Calculated elastic constant C44 and maximum zone-centre phonon frequency without LO shift across crystals that contain molybdenum

We run GPAW with PBEsol on 18 crystals that contain molybdenum and report their calculated elastic constant C44 and maximum zone-centre phonon frequency without LO shift in the table.

```
crystal   structure  C44 (GPa)  max. phonon at Γ, no LO shift (cm⁻¹)
CoMo      CsCl type     117.08                                   152
Ga12Mo         Im-3      43.94                                   216
TaMo      CsCl type      75.02                                   229
TiMo      CsCl type       8.39                                   249
TiIrWMo       F-43m     123.24                                   249
TiTaIrMo      F-43m     103.55                                   251
Cu2RuMo      P4/mmm     133.22                                   258
VMo7         P4/mmm     103.65                                   283
AlOs2Mo     Heusler     147.96                                   324
Ti2RuMo      P4/mmm      76.89                                   331
TiMoGe2        P4mm      76.99                                   344
MnAl2Mo3       P4mm      96.75                                   357
AlCo2Mo      P4/mmm     182.87                                   358
TiMoSi2       P-6m2     142.49                                   427
CaMoS4       I4_1/a      11.57                                   480
TaMoC2        P-6m2     174.35                                   725
TaMoC2          P-6     121.44                                   779
VMo2SiC4       P3m1      73.85                                   815
```

The maximum zone-centre phonon frequency without LO shift ranges from 152 cm⁻¹ for CoMo to 815 cm⁻¹ for VMo2SiC4. Sorting by the maximum zone-centre phonon frequency without LO shift leaves the elastic constant C44 without any clear pattern. The mean maximum zone-centre phonon frequency without LO shift reaches 773 cm⁻¹ among the 3 crystals that contain carbon and 301 cm⁻¹ among the rest. Compare MnAl2Mo3 and AlCo2Mo: the maximum zone-centre phonon frequency without LO shift is almost equal (357 cm⁻¹, 358 cm⁻¹), whereas the elastic constant C44 differs clearly (96.75 GPa, 182.87 GPa).